Calculations with r2SCAN, run in VASP, supplied the mean nearest-neighbour distance and formation energy of the 7 crystals of space group C2/m collected in the table below.

```
crystal    mean nearest-neighbour distance (Å)  formation energy (eV/atom)
Si3Pb2                                  2.4855                      0.3012
HfTa2W2C5                               2.1768                     -0.4710
TaNb2C3                                 2.2328                     -0.6008
TiTa2NbC4                               2.2020                     -0.8375
Cu2As2O7                                1.7288                     -1.1193
Ti5MoN6                                 2.0968                     -1.7018
Al3InO6                                 1.8268                     -2.8766
```

Al3InO6 has the lowest formation energy in the table (-2.8766 eV/atom), and Si3Pb2 the highest (0.3012 eV/atom). Broadly speaking, a larger mean nearest-neighbour distance goes hand in hand with a higher formation energy in this table. TaNb2C3 and HfTa2W2C5 go against the tendency: TaNb2C3 has the larger mean nearest-neighbour distance of the two (2.2328 Å against 2.1768 Å), while its formation energy is lower (-0.6008 eV/atom against -0.4710 eV/atom).